The table lists the maximum atomic spin moment and change in volume per atom of 11 rhodium-doped crystals, calculated with r2SCAN+rVV10 in the unnamed code.

```
crystal	crystal structure	defect	max. spin moment of an atom (μB)	change in volume (%)
FeNi3	Cu3Au type	Rh-doped, cell of 32 atoms	3.226	0.9
PbTe	rock salt	Rh-doped, cell of 32 atoms	0.538	-2.3
GeSe	Pnma	Rh-doped, cell of 32 atoms	0.479	-3.0
ZnTe	zinc blende	Rh-doped, cell of 32 atoms	1.526	-0.1
SiN2	Pa-3	Rh-doped, cell of 48 atoms	0.447	1.8
GaN	wurtzite	Rh-doped, cell of 36 atoms	1.114	1.1
La2MgCoO6	R-3	Rh-doped, cell of 40 atoms	0.751	1.6
ZrO2	P4_2/nmc	Rh-doped, cell of 48 atoms	0.612	0.1
LiLa2FeO6	R-3	Rh-doped, cell of 40 atoms	2.444	1.8
BiFeO3	R3c	Rh-doped, cell of 40 atoms	3.878	-2.0
SnS	Pnma	Rh-doped, cell of 32 atoms	0.512	-2.4
```

Sorting the crystals by change in volume per atom leaves the maximum atomic spin moment without any clear order, so the two appear unrelated in this set.